## Calculated densities of states near the Fermi level for crystals of three elements

Below are densities of states near the Fermi level of 14 crystals of three elements. None of the values is measured. They were computed in GPAW with RPBE. The geometries are LDA-relaxed. Mean atomic mass is derived from the formula. It is not an output of the calculations.

| crystal | structure | mean atomic mass (u) | DOS within 0.2 eV of the Fermi level (states/eV per atom) |
|---|---|---|---|
| GaAuTe2 | P3m1 | 130.5 | 0.33 |
| Hg2SeS | R-3m | 128.1 | 0.43 |
| CuPtSn2 | P-3m1 | 124.0 | 0.34 |
| AlCo2Pb2 | P-3m1 | 111.8 | 0.84 |
| Sn2AsI | R-3m | 109.8 | 0.11 |
| Ta3SiB2 | P-3m1 | 98.8 | 0.37 |
| Fe3Pd4Pt | I4/mmm | 98.5 | 0.67 |
| Cu5AgSn2 | Pm | 82.9 | 0.26 |
| ZrTiSe4 | I-4m2 | 75.8 | 0.27 |
| Fe3Co4Pt | I4/mmm | 74.8 | 0.61 |
| TaNbC2 | P-6m2 | 74.5 | 0.41 |
| TiTaSi2 | Cmmm | 71.2 | 0.50 |
| NiIr2Si6 | Immm | 68.0 | 0.25 |
| Co2NiSi6 | Immm | 38.3 | 0.21 |

Knowing the density of states near the Fermi level of a crystal here says little about its mean atomic mass.